Results for crystals of space group P6_3mc that contain germanium: lattice parameter c and Drude plasma energy

The lattice parameter c and Drude plasma energy in the following table are calculated values. They were obtained with PBEsol in the unnamed code for 7 crystals of space group P6_3mc that contain germanium. The mean atomic mass in the table is not a result of the calculations. It follows directly from the chemical formula.

| crystal | c (Å) | mean atomic mass (u) | Drude plasma energy (eV) |
|---|---|---|---|
| ScAuGe | 6.787 | 105 | 1.523 |
| LuAuGe | 7.023 | 148 | 1.709 |
| ZrNiGe | 6.484 | 74 | 1.905 |
| HfNiGe | 6.406 | 103 | 2.007 |
| TaNiGe | 5.883 | 104 | 2.719 |
| LuPdGe | 6.751 | 118 | 4.715 |
| LiZnGe | 6.094 | 48 | 6.754 |

In most cases, the crystals whose lattice parameter c is larger are those whose Drude plasma energy is lower. LuPdGe and HfNiGe go against this tendency. The lattice parameter c is 6.751 Å for LuPdGe and 6.406 Å for HfNiGe, so it is larger for LuPdGe, but the Drude plasma energy of LuPdGe is higher: 4.715 eV compared with 2.007 eV.

Compare ScAuGe and LuPdGe. Their lattice parameter c is almost equal, at 6.787 Å and 6.751 Å, while the Drude plasma energy is 1.523 eV for ScAuGe and 4.715 eV for LuPdGe. Of all crystals in the table, LiZnGe has the highest Drude plasma energy (6.754 eV), and ScAuGe has the lowest Drude plasma energy (1.523 eV).